Crystals that contain aluminium: densities of states near the Fermi level

The table lists the densities of states near the Fermi level of 19 crystals that contain aluminium, calculated with AM05 in SIESTA. The geometries come from a prior relaxation with PBEsol. The mean atomic masses were not computed but derived from the formulas.

| crystal | structure | DOS within 0.2 eV of the Fermi level (states/eV per atom) | mean atomic mass (u) |
|---|---|---|---|
| AlInSbP | R3m | 0.06 | 73.63 |
| AlInBiP | R3m | 0.22 | 95.44 |
| Al5CuAg4 | P-6m2 | 0.26 | 62.99 |
| Al2Cu | Pmmm | 0.30 | 39.17 |
| Zr5Al2C3 | R-3m | 0.31 | 54.61 |
| Al3Ni | R-3m | 0.31 | 34.91 |
| AlCu | R-3m | 0.32 | 45.26 |
| Al3Pt | R-3m | 0.32 | 69.01 |
| Zr2AlN | P6_3/mmc | 0.38 | 55.86 |
| MgAl4 | C2/m | 0.39 | 26.45 |
| Nb2AlC | P6_3/mmc | 0.39 | 56.20 |
| AlMo3 | Pm-3n | 0.43 | 78.71 |
| AlGaMo6 | Pm-3 | 0.44 | 84.05 |
| Sc3AlPb | Pm-3m | 0.46 | 73.81 |
| Al4Ni3 | C2/m | 0.50 | 40.57 |
| CaAlCd | P-62m | 0.57 | 59.82 |
| Al2Co | P-3m1 | 0.64 | 37.63 |
| Cr6AlGa | Pm-3 | 0.65 | 51.09 |
| AlFeNi3Pd3 | P-4m2 | 0.77 | 72.27 |

Mean atomic mass and density of states near the Fermi level do not appear to be linked in any clear way here. AlFeNi3Pd3 and AlInSbP mark the two ends of the range in density of states near the Fermi level, with 0.77 states/eV per atom and 0.06 states/eV per atom. Similar mean atomic mass does not mean similar density of states near the Fermi level: AlInSbP and Sc3AlPb have mean atomic masses of 73.63 u and 73.81 u, yet densities of states near the Fermi level of 0.06 states/eV per atom and 0.46 states/eV per atom.

Some of these crystals exist only on paper. Calculations like these cannot tell whether each of them can be made.